**Calculated formation energy and mean nearest-neighbour distance of crystals of space group R32**

Here the calculated formation energy and mean nearest-neighbour distance are shown for 21 crystals of space group R32. The values come from PBEsol calculations carried out in VASP 6.6.1. These results do not tell whether every crystal listed can actually be made. Some are known only from calculations.

| crystal | formation energy (eV/atom) | mean nearest-neighbour distance (Å) |
|---|---|---|
| MgTiO3 | −3.02 | 1.968 |
| Sc3BiO6 | −3.01 | 2.098 |
| LaSc2SbO6 | −2.95 | 2.119 |
| SrSc2SnO6 | −2.80 | 2.035 |
| HfAl2PbO6 | −2.66 | 1.968 |
| SrAl2PbO6 | −2.41 | 1.982 |
| LiNb2AgO6 | −2.27 | 2.022 |
| Ta2InCuO6 | −2.05 | 2.068 |
| YAuO3 | −1.60 | 2.176 |
| HfNb5N6 | −1.46 | 2.189 |
| KLiNb2S6 | −0.94 | 2.473 |
| KLiNb2Se6 | −0.73 | 2.582 |
| V3S2 | −0.60 | 2.261 |
| CrWMoN3 | −0.55 | 2.108 |
| V3Cr3Si2 | −0.52 | 2.340 |
| Mo3As2P | −0.43 | 2.489 |
| Ta3Nb3Al2 | −0.15 | 2.647 |
| Nb3Cr3Ga2 | −0.07 | 2.486 |
| Zr3W3Sb2 | −0.06 | 2.720 |
| Mg5Pb | −0.03 | 3.185 |
| Si5Sn | 0.35 | 2.612 |

Across most of the table, the crystals with a larger mean nearest-neighbour distance are also the ones with a higher formation energy. One exception is Sc3BiO6 compared with SrAl2PbO6: its mean nearest-neighbour distance is larger, 2.098 Å against 1.982 Å, but its formation energy of −3.01 eV/atom is lower than the −2.41 eV/atom of SrAl2PbO6. Compare Ta2InCuO6 and CrWMoN3: the mean nearest-neighbour distance is nearly equal (2.068 Å and 2.108 Å), yet the formation energy differs clearly (−2.05 eV/atom and −0.55 eV/atom). Looking at the formation energy column, Si5Sn comes out on top with 0.35 eV/atom and MgTiO3 at the bottom with −3.02 eV/atom.